Calculations with AM05 in Quantum ESPRESSO give the electron affinity, band gap and ionisation energy shown here. The set holds 10 films that contain indium. All structures come from an earlier relaxation with PBEsol.

| crystal | crystal structure | film | electron affinity (eV) | band gap (eV) | ionisation energy (eV) |
|---|---|---|---|---|---|
| In5Sb2P3(110) | – | 10 Å, Sb at the surface | 3.9 | 0.3 | 4.172 |
| InAs(110) | zinc blende | 17.2 Å | 4.4 | 0.4 | 4.761 |
| GaInN2(11-20) | P3m1 | 10.1 Å | 4.5 | 0.8 | 5.345 |
| In5As2P3(110) | – | 10 Å, As at the surface | 3.9 | 0.9 | 4.835 |
| In2SeS(100) | Pmn2_1 | 8.1 Å | 4.4 | 1.0 | 5.389 |
| In2SbAs(11-20) | P3m1 | 8.9 Å | 3.9 | 1.0 | 4.845 |
| In3As2P(100) | Imm2 | 8.5 Å | 3.9 | 1.0 | 4.964 |
| GaInP2(11-20) | R3m | 8.0 Å | 3.9 | 1.3 | 5.234 |
| AlInP2(11-20) | R3m | 8.0 Å | 4.1 | 1.4 | 5.467 |
| ScInO3(100) | C2/m | 11.5 Å | 4.0 | 2.1 | 6.094 |

There is a tendency here. Crystals with a larger band gap mostly show a higher ionisation energy too. In2SbAs(11-20) goes against this. Its band gap is larger than that of GaInN2(11-20), 1.0 eV against 0.8 eV. Yet its ionisation energy is lower: 4.845 eV against 5.345 eV. This is not the only exception. GaInP2(11-20) has a larger band gap than In2SeS(100), at 1.3 eV against 1.0 eV. But the ionisation energy of GaInP2(11-20) is lower than that of In2SeS(100): 5.234 eV compared with 5.389 eV. Band gap spans from 0.3 eV for In5Sb2P3(110) to 2.1 eV for ScInO3(100). So ScInO3(100) has the largest band gap and In5Sb2P3(110) the smallest band gap.